Listed below are the density and formation energy of 7 crystals that contain molybdenum. The values were calculated with VASP 6.6.1 at the PBEsol level. The mean atomic mass column is determined by the formula of each crystal, not by the calculations.

```
crystal	structure	density (g/cm³)	mean atomic mass (u)	formation energy (eV/atom)
TaV2MoGe2	P4mm	9.9	87	-0.294
Al6FeMo	C2/m	4.6	39	-0.212
Ga3Mo2	P4/m	8.9	80	-0.048
Nb2WMoO8	Pmmm	7.3	49	-2.300
NiPtMo2	Pmmm	13.3	111	-0.170
Cr3WMo2N6	Cm	9.5	51	-0.612
Fe6CoMo	P-6m2	9.7	61	0.042
```

With 13.3 g/cm³, the density of NiPtMo2 is the highest in the set. The lowest density, 4.6 g/cm³, is calculated for Al6FeMo. Crystals with a higher mean atomic mass tend to show a higher density as well.

One counterexample is found in Ga3Mo2, whose mean atomic mass is higher than that of Cr3WMo2N6 (80 u against 51 u) while its density is lower (8.9 g/cm³ against 9.5 g/cm³). The lower density of Ga3Mo2 compared with Cr3WMo2N6, despite its heavier atoms, is accounted for by its volume per atom, which is 14.94 Å³ against 8.95 Å³.